Calculations with r2SCAN in the unnamed plane-wave code gave the c/a ratio and shortest interatomic distance shown below for 11 crystals of two elements. Mean atomic mass is derived from the formula, not from the calculations.

```
crystal  structure   c/a  mean atomic mass (u)  shortest distance (Å)
CrF6           R-3  2.74                    24                   1.73
GaN       wurtzite  1.63                    42                   1.95
HfO2      P4_2/nmc  1.46                    70                   2.06
WC           P-6m2  0.97                    98                   2.20
Al2Cu       I4/mcm  0.80                    39                   2.40
SiGe      wurtzite  1.65                    50                   2.40
MoSi2       I4/mmm  2.44                    51                   2.58
CoSn        P6/mmm  0.80                    89                   2.58
TaAs        I4_1md  3.40                   128                   2.61
InSb      wurtzite  1.65                   118                   2.84
SbAs     NiAs type  1.85                    98                   2.92
```

Sorting by mean atomic mass shows a tendency: a higher mean atomic mass is usually paired with a larger shortest interatomic distance. WC departs from the tendency relative to MoSi2: a higher mean atomic mass (98 u against 51 u) with a smaller shortest interatomic distance (2.20 Å against 2.58 Å). Likewise, HfO2 and Al2Cu do not follow the tendency: although the mean atomic mass of HfO2 (70 u) is higher than that of Al2Cu (39 u), the shortest interatomic distance of HfO2 (2.06 Å) is smaller than that of Al2Cu (2.40 Å).